What follows are the calculated density and volume per atom of 10 crystals of space group P6_3/mmc that contain arsenic. The method was PBE, and the program was the unnamed code. No calculation was needed for the mean atomic mass. The chemical formula fixes it.

| crystal | density (g/cm³) | mean atomic mass (u) | volume per atom (Å³) |
|---|---|---|---|
| GaAs3 | 5.89 | 73.6 | 20.76 |
| Ir2As | 16.80 | 153.1 | 15.13 |
| CaIn2As2 | 5.05 | 83.9 | 27.61 |
| SiAs3 | 3.35 | 63.2 | 31.31 |
| TaAs3 | 8.97 | 101.4 | 18.78 |
| TiAs3 | 5.98 | 68.2 | 18.94 |
| Sb2As2C | 4.72 | 81.1 | 28.54 |
| MoAs3 | 7.32 | 80.2 | 18.18 |
| Ca3As | 2.82 | 48.8 | 28.69 |
| As2F | 5.76 | 56.3 | 16.23 |

Look down the table, and a pattern appears. A higher density generally goes with a smaller volume per atom. Compare TaAs3 with As2F. The density is 8.97 g/cm³ for TaAs3 and 5.76 g/cm³ for As2F. The volume per atom is 18.78 Å³ for TaAs3 and 16.23 Å³ for As2F. So TaAs3 has the higher density but the larger volume per atom.

The atoms of TaAs3 take up more volume than those of As2F. Even so, TaAs3 has the higher density. Its mean atomic mass is 101.4 u, while that of As2F is 56.3 u. Because density is mass per volume, the heavier atoms decide the outcome. The density spans a range from 2.82 g/cm³ for Ca3As to 16.80 g/cm³ for Ir2As.